Debye temperature, volume per atom and shear modulus across a set of crystals that contain zirconium

For this exercise we calculated the Debye temperature, volume per atom and shear modulus of 7 crystals that contain zirconium with SevenNet-0+D3(BJ), using SevenNet, and collected the results in the table.

| crystal | structure | elastic Debye temperature (K) | volume per atom (Å³) | shear modulus (GPa) |
|---|---|---|---|---|
| LaYZr2O7 | Imma | 513 | 13.9 | 78.18 |
| Mg2ZrTi3O10 | Cm | 574 | 12.0 | 59.45 |
| KLaZr2O6 | P4/mmm | 528 | 14.4 | 78.70 |
| Zr3HfS8 | P-43m | 229 | 20.1 | 16.43 |
| Zr3HfO8 | C2/c | 416 | 11.4 | 55.22 |
| BaSrZrTiO6 | F-43m | 549 | 13.6 | 87.82 |
| SrCaZr2O6 | Cmmm | 581 | 13.8 | 86.82 |

- In most cases, the crystal with the higher Debye temperature also has the higher shear modulus.
- Compare Mg2ZrTi3O10 with KLaZr2O6. Although Mg2ZrTi3O10 has the higher Debye temperature of the two (574 K against 528 K), its shear modulus of 59.45 GPa is lower than the 78.70 GPa of KLaZr2O6.
- No crystal in the table exceeds SrCaZr2O6 in Debye temperature (581 K), and none falls below Zr3HfS8 (229 K).